This table holds calculated values, not measured ones: the defect formation energy and maximum shift of a host atom of 7 hydrogen interstitials, obtained with rVV10 in the unnamed code.

| crystal | crystal structure | defect | defect formation energy (eV) | max. shift of a host atom (Å) |
|---|---|---|---|---|
| BN | R3m | H interstitial, cell of 65 atoms | 3.22 | 0.4 |
| W4MoS10 | Cm | H interstitial, cell of 31 atoms | 1.79 | 0.1 |
| BiBrO | P4/nmm | H interstitial, cell of 25 atoms | 1.75 | 0.6 |
| C | P6_3/mmc | H interstitial, cell of 37 atoms | 1.52 | 0.3 |
| Mn2Ga2S5 | P-3m1 | H interstitial, cell of 37 atoms | 0.94 | 0.6 |
| PdSeS | P2_1/c | H interstitial, cell of 25 atoms | 0.60 | 0.2 |
| PdF5 | C2/c | H interstitial, cell of 37 atoms | -2.90 | 0.4 |

If I sort the crystals by defect formation energy, the maximum shifts of a host atom show no clear pattern along the list. The defects are neutral, and their energies are for atoms exchanged with the pure elements.